# Computed band gap, electron affinity and ionisation energy of films that contain silicon

This memo covers 12 films that contain silicon. For each one the table gives band gap, electron affinity and ionisation energy, as calculated with PBEsol in VASP. All structures used here come from an earlier relaxation with PBE.

| crystal | crystal structure | film | band gap (eV) | electron affinity (eV) | ionisation energy (eV) |
|---|---|---|---|---|---|
| SiGeN2O(010) | Cc | 11.4 Å | 2.32 | 4.32 | 6.642 |
| SiC(10-10) | wurtzite | 8.0 Å, H-capped | 2.84 | 2.11 | 4.952 |
| Si3Ge(11-20) | P3m1 | 7.8 Å, H-capped | 1.59 | 3.22 | 4.817 |
| HfSiO4(010) | Cmmm | 6.6 Å | 2.00 | 5.32 | 7.322 |
| SiO2(100) | Pna2_1 | 10.3 Å | 2.25 | 4.74 | 6.995 |
| Si2Sn(010) | Imm2 | 18.6 Å, H-capped | 0.42 | 3.98 | 4.401 |
| Lu2Si3N4O3(100) | P-42_1m | 7.6 Å | 1.24 | 3.30 | 4.541 |
| SiGeSn2(11-20) | P3m1 | 4.3 Å, H-capped | 2.15 | 3.18 | 5.324 |
| Si2GeSn(11-20) | R3m | 8.2 Å, H-capped | 1.05 | 3.54 | 4.588 |
| SiGe(001) | Pmma | 22.4 Å, H-capped | 0.62 | 3.90 | 4.522 |
| SiGe5(11-20) | P3m1 | 4.0 Å, H-capped | 1.83 | 3.12 | 4.948 |
| CaAl2SiPb(11-20) | P3m1 | 8.7 Å | 0.19 | 3.54 | 3.733 |

Knowing the electron affinity of a crystal here tells you little about its ionisation energy.